Listed here are 8 crystals of space group Cmmm with their band gap, minimum optical phonon frequency and Young's modulus, calculated with PBE in GPAW 26.7.0.

```
crystal   band gap (eV)  min. optical phonon at Γ (cm⁻¹)  Young's modulus (GPa)
Li4BrCl3           5.41                               85                   47.8
Sr3CaSe4           2.22                               68                   69.0
MgMnF4             2.26                               63                   92.8
AlMo               0.00                               79                  204.2
TaW                0.00                              137                  209.6
NbW                0.00                              162                  213.2
TaSi               0.00                              -99                  227.9
WMo                0.00                              139                  344.7
```

Of all entries, WMo has the highest Young's modulus (344.7 GPa). Li4BrCl3 has the lowest (47.8 GPa). The Young's modulus tends to fall as the band gap rises. An exception is MgMnF4. Its band gap is larger than that of Sr3CaSe4 (2.26 eV against 2.22 eV), but its Young's modulus is higher: 92.8 GPa against 69.0 GPa. For the 3 crystals that contain tungsten, the mean Young's modulus is 255.8 GPa, against 128.3 GPa for the rest. With PBE, calculated band gaps are usually smaller than measured values. We report imaginary phonon frequencies as negative values. Their presence indicates that the structure does not remain stable in this form.